**Crystals that contain oxygen: longitudinal speed of sound and mean nearest-neighbour distance**

Below, 12 crystals that contain oxygen are listed together with their longitudinal speed of sound and mean nearest-neighbour distance. All values were obtained from calculations with SevenNet-0 in SevenNet.

```
crystal	longitudinal speed of sound (km/s)	mean nearest-neighbour distance (Å)
TaCrO4 (Cmcm)	4.7	1.8839
Fe2TeSO8F2 (C2)	4.7	1.7521
MgCd2CoO4 (P3m1)	4.9	2.0606
SrMnTeO6 (P312)	5.3	2.0107
Y2TaP3O (Immm)	5.3	2.4222
TaNbV2O10 (P4)	5.6	1.7636
KLaHf2O6 (Pmm2)	5.7	2.1950
Mg2Cu3O5 (R3m)	5.7	1.9705
Zn3In2GeO8 (Cm)	5.9	1.9764
YV2InO8 (I-4)	6.1	1.8534
Ba2Zr3PbO9 (P4/mmm)	6.3	2.2894
Sc2TaNbO8 (P2)	6.6	1.9701
```

With 2.4222 Å, the mean nearest-neighbour distance of Y2TaP3O is the largest in the table. That of Fe2TeSO8F2, 1.7521 Å, is the smallest. No clear relation between the longitudinal speed of sound and the mean nearest-neighbour distance is apparent in this table.